With r2SCAN in VASP, the density and mean nearest-neighbour distance were calculated for 10 crystals that contain nitrogen. The table collects the results. No calculation is needed for the mean atomic mass, which follows from the formula alone. These results say nothing about whether each crystal can be made. A number of them exist only on paper.

| crystal | density (g/cm³) | mean atomic mass (u) | mean nearest-neighbour distance (Å) |
|---|---|---|---|
| Al2GaB3N6 (P3m1) | 3.983 | 20 | 1.66 |
| InB3N4 (P3m1) | 5.285 | 25 | 1.60 |
| Ti7C2N5 (C2/m) | 5.245 | 31 | 2.12 |
| Si5Ge7N16 (P1) | 4.483 | 31 | 1.76 |
| AlGa3P3N (Pmm2) | 4.069 | 43 | 2.21 |
| Ti3Mo5N8 (Pmm2) | 7.725 | 46 | 2.15 |
| HfTiVN3 (P-3m1) | 8.881 | 53 | 2.14 |
| ZrHfTiRuN4 (Pm) | 9.199 | 59 | 2.15 |
| Zr2HfN2 (P2/m) | 9.038 | 78 | 2.27 |
| AlIn2Sb2N (P3m1) | 5.471 | 86 | 2.38 |

The largest mean nearest-neighbour distance in the table belongs to AlIn2Sb2N, at 2.38 Å, and the smallest to InB3N4, at 1.60 Å. Crystals with a larger mean nearest-neighbour distance mostly have a higher mean atomic mass as well, though the rule does not hold for every pair. Not every pair follows this. AlGa3P3N has a larger mean nearest-neighbour distance than HfTiVN3, 2.21 Å against 2.14 Å, yet its mean atomic mass is lower: 43 u against 53 u. Similar mean nearest-neighbour distance (2.12 Å for Ti7C2N5, 2.15 Å for ZrHfTiRuN4) goes here with a clearly different mean atomic mass (31 u and 59 u).